Each of the 8 crystals that contain chlorine below appears with its band gap, Young's modulus and bulk modulus. The values come from calculations with WC in SIESTA.

| crystal | structure | band gap (eV) | Young's modulus (GPa) | bulk modulus (GPa) |
|---|---|---|---|---|
| In2BrCl | R-3m | 0.99 | 16.43 | 23.7 |
| NaAuCl2 | P4/mmm | 0.00 | 19.83 | 50.5 |
| Tl2BrCl | R-3m | 2.03 | 21.94 | 24.2 |
| CsPbBr2Cl | P4/mmm | 1.53 | 25.28 | 23.7 |
| KNa2Cl3 | Immm | 4.98 | 30.08 | 21.6 |
| Cs2BrCl | Heusler | 4.93 | 30.58 | 21.0 |
| Na3BrCl2 | Immm | 4.51 | 34.20 | 23.1 |
| Ba2BiSbCl2O4 | Amm2 | 2.95 | 57.08 | 47.0 |

KNa2Cl3 has the largest band gap in the table, 4.98 eV, and NaAuCl2 the smallest, 0.00 eV. As a rule, the crystals with the larger band gap show the lower bulk modulus. Ba2BiSbCl2O4 and In2BrCl run against this trend: Ba2BiSbCl2O4 has the larger band gap (2.95 eV against 0.99 eV), yet its bulk modulus is higher, 47.0 GPa against 23.7 GPa.